Table of maximum gap near the Fermi level and maximum atomic spin moment for point defects in crystals that contain tellurium

For 7 point defects in crystals that contain tellurium, the maximum gap near the Fermi level and maximum atomic spin moment listed here were obtained from calculations with r2SCAN, carried out in VASP.

| crystal | crystal structure | defect | max. gap near the Fermi level (eV) | max. spin moment of an atom (μB) |
|---|---|---|---|---|
| MgTe | NiAs type | Bi-doped, cell of 48 atoms | 1.012 | 0.23 |
| Mg2TeSe | Pmn2_1 | Sb-doped, cell of 32 atoms | 1.482 | 0.27 |
| Mg4TeSe3 | P-43m | Mg vacancy, cell of 31 atoms | 2.223 | 0.33 |
| Ga2TeS2 | I4_1md | 25% As | 1.156 | 0.39 |
| PbTe | rock salt | V-doped, cell of 32 atoms | 0.747 | 2.68 |
| CoMoTeO6 | – | O vacancy (1-fold site), sheet, cell of 35 atoms | 1.052 | 2.71 |
| CdTe | wurtzite | Mn-doped, cell of 36 atoms | 1.183 | 4.39 |

At the upper end of the range in maximum gap near the Fermi level stands the Mg vacancy in Mg4TeSe3, with 2.223 eV. At the lower end stands V-doped PbTe, with 0.747 eV. Comparison of the maximum gap near the Fermi level with the maximum atomic spin moment reveals no consistent tendency in either direction. Averaged over the 3 crystals that contain magnesium, the maximum gap near the Fermi level amounts to 1.572 eV. For the others, the average is 1.034 eV.